## Point defects in crystals that contain hafnium and their computed gap between filled and empty levels, maximum shift of a host atom, outward shift of the neighbours and maximum atomic spin moment

The values of gap between filled and empty levels, maximum shift of a host atom, outward shift of the neighbours and maximum atomic spin moment below were calculated, not measured. They cover 12 point defects in crystals that contain hafnium and were obtained with PBE in VASP.

```
crystal    crystal structure                                      defect  gap between filled and empty levels (eV)  max. shift of a host atom (Å)  mean outward shift of neighbours (Å)  max. spin moment of an atom (μB)
Hf3Si3N8                  R3  N vacancy (next to 3 Si), cell of 27 atoms                                     0.000                          0.169                                 0.040                               0.1
HfTiO4                 I-4m2                Ti vacancy, cell of 29 atoms                                     0.081                          0.381                                 0.193                               0.4
HfGeSn2O8                 Pm  Sn vacancy (site 1 of 2), cell of 23 atoms                                     0.000                          0.290                                 0.106                               0.6
Li2HfWO6                  R3                Hf vacancy, cell of 39 atoms                                     0.000                          0.719                                 0.210                               0.7
HfGeO4                I4_1/a                Ge vacancy, cell of 23 atoms                                     0.372                          0.193                                 0.180                               0.6
ZrHfO4                  Pban                Hf vacancy, cell of 23 atoms                                     0.264                          0.363                                 0.077                               0.6
Zr3HfO8                P-42m  Zr vacancy (site 2 of 2), cell of 23 atoms                                     0.135                          0.203                                 0.106                               0.6
ZrHf3O8                   P1  Hf vacancy (site 1 of 3), cell of 23 atoms                                     0.000                          0.864                                 0.260                               0.6
HfO2                I4_1/amd                Hf vacancy, cell of 29 atoms                                     0.329                          0.271                                 0.210                               0.5
La2HfWO8                  Pc  La vacancy (site 1 of 2), cell of 23 atoms                                     0.286                          0.457                                 0.223                               0.5
KLiHfN2                P-4m2                Hf vacancy, cell of 29 atoms                                     0.000                          0.849                                 0.398                               0.4
Hf2TiVO8                  Pm   O vacancy (site 6 of 8), cell of 23 atoms                                     0.250                          0.358                                −0.130                               1.2
```

Sorting by the outward shift of the neighbours roughly sorts the crystals by the maximum shift of a host atom as well, in the same direction. One exception involves the Ge vacancy in HfGeO4 and the O vacancy in Hf2TiVO8. Of the two, the Ge vacancy in HfGeO4 has the larger outward shift of the neighbours, 0.180 Å to −0.130 Å. Its maximum shift of a host atom, at 0.193 Å, is smaller than the 0.358 Å of the O vacancy in Hf2TiVO8. The largest outward shift of the neighbours belongs to the Hf vacancy in KLiHfN2. The smallest belongs to the O vacancy in Hf2TiVO8.